Listed here are 12 films that contain arsenic together with their band gap, electron affinity and ionisation energy, each obtained from an HSE06+D3(BJ) calculation in VASP 6.6.1. The crystal structures used here had been relaxed beforehand with r2SCAN.

```
crystal	crystal structure	film	band gap (eV)	electron affinity (eV)	ionisation energy (eV)
Ga3Sb2As(010)	Imm2	19.0 Å	0.978	3.940	4.9
CdSnAs2(110)	I-42d	8.7 Å	1.254	4.064	5.3
CdGeAs2(110)	I-42d	8.4 Å	1.237	4.147	5.4
BaAgAs(11-20)	P6_3/mmc	9.1 Å	0.973	2.663	3.6
GaIn2Sb2As(010)	Imm2	13.3 Å	0.639	4.190	4.8
GaIn2SbAs2(010)	Imm2	12.9 Å	1.147	3.768	4.9
In3Sb2As(100)	I-4m2	6.8 Å	0.762	4.232	5.0
InAs(10-10)	wurtzite	14.9 Å	1.034	4.163	5.2
AlIn2SbAs2(100)	Imm2	8.7 Å	1.625	3.640	5.3
Al2InSb2As(010)	Cm	8.7 Å	1.563	3.737	5.3
Ga4Sb3As(010)	Cm	4.3 Å	1.692	3.637	5.3
Ga3In2As4P(11-20)	R3m	8.2 Å	1.770	3.644	5.4
```

At 1.770 eV, the band gap of Ga3In2As4P(11-20) is the largest listed, whereas that of GaIn2Sb2As(010), at 0.639 eV, is the smallest. Sorting the table by ionisation energy shows the band gap changing in the same direction in most cases, if not in all. Among the crystals that break the pattern are CdGeAs2(110) and AlIn2SbAs2(100), where a higher ionisation energy for CdGeAs2(110) (5.4 eV against 5.3 eV) goes with a smaller band gap (1.237 eV against 1.625 eV).